**Record of volume per atom and density for crystals of space group R-3m**

For 11 crystals of space group R-3m, the volume per atom and density were calculated with MACE-MPA-0 using MACE. The results are tabulated below. Mean atomic mass was not a result of the runs. It was worked out from each formula.

```
crystal    mean atomic mass (u)  volume per atom (Å³)  density (g/cm³)
Ni2H                         39                  7.90              8.3
Ti5CN4                       31                  9.67              5.3
ZrSnH4                       36                  9.69              6.1
ZrTi2WC4                     52                 10.97              7.9
ZrCuN2                       46                 11.00              6.9
NiIr                        125                 12.92             16.1
Fe5Ni3Pt2                    85                 12.97             10.8
Ni4SiGe                      56                 13.15              7.1
IrMo                        144                 15.01             15.9
AlPt                        111                 15.03             12.3
Rb2Sn2O3                     65                 25.38              4.3
```

The volume per atom was largest for Rb2Sn2O3 (25.38 Å³) and smallest for Ni2H (7.90 Å³). In most cases, a crystal with a larger volume per atom also showed a higher mean atomic mass.

Against this tendency, the mean atomic mass of Rb2Sn2O3 (65 u) was lower than that of NiIr (125 u), even though Rb2Sn2O3 had the larger volume per atom (25.38 Å³ against 12.92 Å³). Similar volume per atom did not mean similar mean atomic mass here. For NiIr and Ni4SiGe the volume per atom was 12.92 Å³ and 13.15 Å³, while the mean atomic mass was 125 u and 56 u.